Let's look at 15 crystals that contain germanium. We use UPET with PET-OMAD-S to calculate their Young's modulus, elastic constant C44, elastic constant C12 and elastic constant C13, and the table sums them up.

| crystal | structure | Young's modulus (GPa) | C44 (GPa) | C12 (GPa) | C13 (GPa) |
|---|---|---|---|---|---|
| KGeSb | P6_3mc | 39.1 | 15.87 | 16 | 18 |
| CaGeBH | P3m1 | 174.6 | 59.93 | 20 | 24 |
| BaMgAgGe2 | I-4m2 | 88.4 | 45.19 | 24 | 37 |
| Ge4TeSe3 | R3m | 58.0 | 34.74 | 25 | 28 |
| Ge2Sn | I4_1/amd | 69.2 | 34.83 | 26 | 41 |
| Ge4SeS7 | R3m | 89.9 | 32.10 | 31 | 24 |
| CdAg2GeSe4 | I-42m | 39.7 | 20.02 | 48 | 47 |
| MgGeP2 | I-42d | 78.3 | 41.29 | 53 | 54 |
| HfTiGe2 | R-3m | 136.6 | 90.93 | 66 | 97 |
| Ge3Sn3N8 | R3 | 137.1 | 50.01 | 81 | 78 |
| Ti3V3GaGe | R3 | 133.0 | 57.47 | 101 | 110 |
| Si4GeC5 | R3m | 395.1 | 140.14 | 108 | 57 |
| HfSi4GeN8 | R3m | 433.6 | 169.78 | 137 | 117 |
| HfSiGe4N8 | R3m | 321.6 | 103.81 | 168 | 112 |
| Pt6GeSb | I4mm | 98.8 | 41.35 | 222 | 158 |

If we scan the elastic constant C44 column, HfSi4GeN8 comes out on top and KGeSb ends up at the bottom. If we compare any two crystals, the one with the higher Young's modulus most often has the higher elastic constant C44 as well. Compare Ge4SeS7 with Ge2Sn. With 89.9 GPa against 69.2 GPa, Ge4SeS7 has the higher Young's modulus, yet its elastic constant C44 of 32.10 GPa comes out lower than the 34.83 GPa we find for Ge2Sn.